Using SIESTA at the revPBE level, we obtain the electron affinity, ionisation energy, mean nearest-neighbour distance and band gap of 8 sheets that contain nitrogen, listed in the table.

```
crystal  electron affinity (eV)  ionisation energy (eV)  mean nearest-neighbour distance (Å)  band gap (eV)
ZrNCl                      4.73                    6.56                                2.366           1.83
ZrBrN                      4.53                    6.11                                2.423           1.58
BN                         1.31                    5.85                                1.462           4.54
AlB3N4                     1.23                    5.63                                1.512           4.39
AlBN2                      1.57                    5.50                                1.552           3.93
Al3BN4                     2.28                    5.41                                1.637           3.13
AlN                        2.23                    5.37                                1.817           3.14
ZrIN                       4.26                    4.98                                2.475           0.72
```

The band gap spans from 0.72 eV for ZrIN to 4.54 eV for BN. The table shows a tendency for the mean nearest-neighbour distance to decrease as the band gap increases. AlN departs from this tendency. Its band gap is larger than that of Al3BN4 (3.14 eV against 3.13 eV), but its mean nearest-neighbour distance is larger (1.817 Å against 1.637 Å). For the 3 crystals that contain zirconium, the mean band gap is 1.38 eV, compared with 3.83 eV for the rest.